### Computed maximum gap near the Fermi level and defect formation energy for a set of point defects in crystals that contain aluminium

The following table contains calculated maximum gap near the Fermi level and defect formation energy for 11 point defects in crystals that contain aluminium. All calculations used PBE and were run in GPAW.

<table>
<tr><th>crystal</th><th>crystal structure</th><th>defect</th><th>max. gap near the Fermi level (eV)</th><th>defect formation energy (eV)</th></tr>
<tr><td>Al5GaAs6</td><td>Pmm2</td><td>As-on-Al antisite (site 1 of 3), cell of 24 atoms</td><td>0.216</td><td>2.2</td></tr>
<tr><td>Al3In2SbAs4</td><td>Cm</td><td>Sb-on-Al antisite (site 1 of 3), cell of 30 atoms</td><td>0.275</td><td>2.0</td></tr>
<tr><td>AlIn3O6</td><td>R3</td><td>Al-on-In antisite (site 1 of 3), cell of 40 atoms</td><td>1.593</td><td>-2.9</td></tr>
<tr><td>AlIn3P4</td><td>Pmm2</td><td>Al-on-In antisite (site 1 of 2), cell of 32 atoms</td><td>1.004</td><td>-0.7</td></tr>
<tr><td>AlCl3</td><td>R-3c</td><td>Cl vacancy, cell of 31 atoms</td><td>3.000</td><td>3.5</td></tr>
<tr><td>AlInCu2O4</td><td>Pnnm</td><td>In-on-Al antisite, cell of 32 atoms</td><td>0.863</td><td>3.8</td></tr>
<tr><td>Sc2Al3In3N8</td><td>Cmm2</td><td>In-on-Al antisite (site 1 of 2), cell of 32 atoms</td><td>1.546</td><td>2.7</td></tr>
<tr><td>Al3As2P</td><td>C222</td><td>Li interstitial, cell of 25 atoms</td><td>1.224</td><td>0.4</td></tr>
<tr><td>AlGa4As5</td><td>I-4</td><td>Al-on-As antisite (next to 1 Al and 3 Ga), cell of 30 atoms</td><td>0.250</td><td>2.8</td></tr>
<tr><td>Al3Ga2Sb5</td><td>Cm</td><td>Al-on-Ga antisite (site 2 of 2), cell of 30 atoms</td><td>0.699</td><td>0.0</td></tr>
<tr><td>AlF3</td><td>Cmcm</td><td>F vacancy (site 2 of 4), cell of 23 atoms</td><td>4.805</td><td>6.7</td></tr>
</table>

The values of defect formation energy span the interval between -2.9 eV, for the Al-on-In antisite in AlIn3O6, and 6.7 eV, for the F vacancy in AlF3. For the crystals considered here, knowing the maximum gap near the Fermi level gives little indication of the defect formation energy.

All defects are neutral, and their energies refer to atoms exchanged with the pure elements.